### Crystals that contain oxygen compared by minimum direct gaps

This table covers 10 crystals that contain oxygen. Their minimum direct gaps were calculated in FLEUR at the PW91 level. Structural relaxation was done separately, with PBE. The mean atomic mass is not a calculated result but follows from the formula.

\begin{tabular}{lrrr}
\hline
crystal & structure & mean atomic mass (u) & minimum direct gap (eV) \\
\hline
HfO2 & Pca2\_1 & 70 & 4.6 \\
HfTiO4 & I4\_1md & 48 & 2.5 \\
BaSrHf2O6 & P4/mmm & 68 & 3.9 \\
BaSn2PbO6 & Amm2 & 68 & 1.3 \\
GeSn3O8 & R-3 & 46 & 0.6 \\
TaBrO2 & P4/mmm & 73 & 2.1 \\
YTaO4 & P-4m2 & 56 & 2.9 \\
Sc2AlBiO6 & R3 & 42 & 2.7 \\
La3Sn2N3O4 & Immm & 63 & 1.7 \\
YCuO2 & R-3m & 46 & 2.7 \\
\hline
\end{tabular}

Here the minimum direct gap does not follow the mean atomic mass in any obvious way. In this set, the minimum direct gap is largest for HfO2 (4.6 eV) and smallest for GeSn3O8 (0.6 eV). Averaged over the 3 entries that contain tin, the minimum direct gap is 1.2 eV. For the rest it is 3.1 eV.

Whether every one of these crystals can actually be made is not settled by such calculations. Some of them exist only on paper.